**Summary: lattice parameter a, Poisson's ratio and elastic constant C44 of crystals with the rock-salt structure**

For 17 crystals with the rock-salt structure I computed the lattice parameter a, Poisson's ratio and elastic constant C44 with PET-OMAD-S in UPET. The table gives the results.

```
crystal   a (Å)  Poisson's ratio  C44 (GPa)
BN       3.4826             0.13     627.83
TlCl     6.3305             0.38       1.85
TlBr     6.5567             0.36       2.41
CaSe     5.8678             0.22      24.83
ZrP      5.2334             0.31      29.12
NiSe     4.8970             0.37      15.02
LaN      5.2863             0.36      51.26
ZrS      5.1645             0.35      17.06
CdO      4.6976             0.34      48.08
LiBr     5.4108             0.24      19.74
ScBi     5.9363             0.25      22.37
TiSi     5.0266             0.38       4.05
CsI      7.6313             0.32       1.72
HfP      5.1839             0.31      32.05
KH       5.6065             0.20       9.67
BeO      3.6212             0.23     268.49
BaS      6.3453             0.27      16.15
```

The lattice parameter a and the elastic constant C44 tend to run against each other: a larger lattice parameter a mostly comes with a lower elastic constant C44. This does not hold for CaSe and TiSi. With 5.8678 Å against 5.0266 Å, CaSe has the larger lattice parameter a, yet its elastic constant C44 is higher: 24.83 GPa against 4.05 GPa. The highest elastic constant C44 I found is that of BN (627.83 GPa). The lowest elastic constant C44 is that of CsI (1.72 GPa).